### Crystals that contain tellurium: band gaps

Below, the table shows the band gaps of 10 crystals that contain tellurium, as we calculate them with PBEsol in FLEUR. The crystal structures come from an earlier relaxation with r2SCAN. We do not calculate the mean atomic mass. We take it from the formula of each crystal.

| crystal | mean atomic mass (u) | band gap (eV) |
|---|---|---|
| LaTe (rock salt) | 133.3 | 0.00 |
| Al2TeSe (P4/mmm) | 65.1 | 0.00 |
| Mg2Zn3TeS4 (R3m) | 50.1 | 0.15 |
| LaCuTeO (P4/nmm) | 86.5 | 1.12 |
| Sc2AsTe (R-3m) | 73.1 | 0.00 |
| NbTe (NiAs type) | 110.3 | 0.00 |
| Be5CdTe6 (P31m) | 76.9 | 1.96 |
| LaTeO (Cmce) | 94.2 | 0.00 |
| Sr2TeS (R-3m) | 83.7 | 1.60 |
| CsPt2Te3 (R-3m) | 151.0 | 0.66 |

In this table, the band gap and the mean atomic mass show no clear relation.